Distance to the site's neighbours and change in volume per atom for a set of point defects in crystals that contain oxygen

Listed here are 11 point defects in crystals that contain oxygen with their distance to the site's neighbours and change in volume per atom, each obtained from a MACE-MPA-0 calculation in MACE.

| crystal | crystal structure | defect | mean distance to neighbours (Å) | change in volume (%) |
|---|---|---|---|---|
| SrBiClO2 | Cmcm | 16.7% Se | 3.67 | 0.35 |
| AlGaO3 | R32 | 16.7% F | 2.23 | 9.60 |
| Na2SiO3 | Cmc2_1 | 8.33% Zn | 2.21 | -1.25 |
| SrCrO2 | P4/mmm | Sb-doped, cell of 32 atoms | 2.18 | 2.51 |
| BaZrO3 | cubic perovskite | 16.7% N | 2.15 | 1.08 |
| NaRhO2 | R-3m | 14.3% Ni | 2.12 | -1.00 |
| Ta2O5 | Cmmm | 12.5% Bi | 2.11 | 2.59 |
| BaSrTi2O6 | Cm | Sn-doped, cell of 30 atoms | 2.07 | 1.31 |
| NaGaSi2O6 | C2/c | 25% Sb | 2.04 | 13.02 |
| W3MoO12 | P4mm | Ta-doped, cell of 32 atoms | 1.94 | 0.56 |
| Zn3CdO4 | P3m1 | 16.7% Al | 1.89 | 1.50 |

Here, distance to the site's neighbours seems unrelated to change in volume per atom. Ranked by distance to the site's neighbours, SrBiClO2 with 16.7% Se stands at the top with 3.67 Å and Zn3CdO4 with 16.7% Al at the bottom with 1.89 Å. For the rest of the table the mean distance to the site's neighbours is 2.09 Å, whereas the 3 crystals that contain strontium average 2.64 Å.